### Maximum gap near the Fermi level and maximum atomic spin moment of point defects in crystals that contain oxygen, a worked exercise

For this exercise we take 8 point defects in crystals that contain oxygen and tabulate their maximum gap near the Fermi level and maximum atomic spin moment. Every value was calculated with PBE0, using VASP 6.6.1. All geometries were taken from earlier relaxations with r2SCAN.

| crystal | crystal structure | defect | max. gap near the Fermi level (eV) | max. spin moment of an atom (μB) |
|---|---|---|---|---|
| KAlSiO4 | P31c | 25% Ba | 5.0 | 0.1 |
| LuAlO3 | R3c | 25% Cd | 5.1 | 0.1 |
| TiGeO4 | I4_1/a | Nb-doped, cell of 24 atoms | 3.3 | 0.5 |
| BaZrO3 | I4/mcm | 16.7% N | 2.1 | 0.6 |
| Sc3Al3WO12 | R3 | Al vacancy, cell of 37 atoms | 3.8 | 0.7 |
| LuYTa2O8 | C2 | W-doped, cell of 24 atoms | 2.9 | 0.8 |
| Sr2NiMoO6 | I4/m | 16.7% N | 1.5 | 1.0 |
| VMnCuO4 | Cmcm | Ti-doped, cell of 28 atoms | 1.6 | 4.5 |

The maximum gap near the Fermi level and the maximum atomic spin moment broadly move in opposite directions: the crystals with a larger maximum gap near the Fermi level are, for the most part, those with a smaller maximum atomic spin moment. Compare the Al vacancy in Sc3Al3WO12 with Nb-doped TiGeO4: the Al vacancy in Sc3Al3WO12 has the larger maximum gap near the Fermi level, 3.8 eV as against 3.3 eV, and yet its maximum atomic spin moment (0.7 μB) is larger than that of Nb-doped TiGeO4 (0.5 μB).

Averaged over the 3 crystals that contain aluminium, the maximum gap near the Fermi level comes to 4.6 eV, compared with 2.3 eV for the rest. The largest maximum gap near the Fermi level in the table belongs to LuAlO3 with 25% Cd, at 5.1 eV, and the smallest to Sr2NiMoO6 with 16.7% N, at 1.5 eV.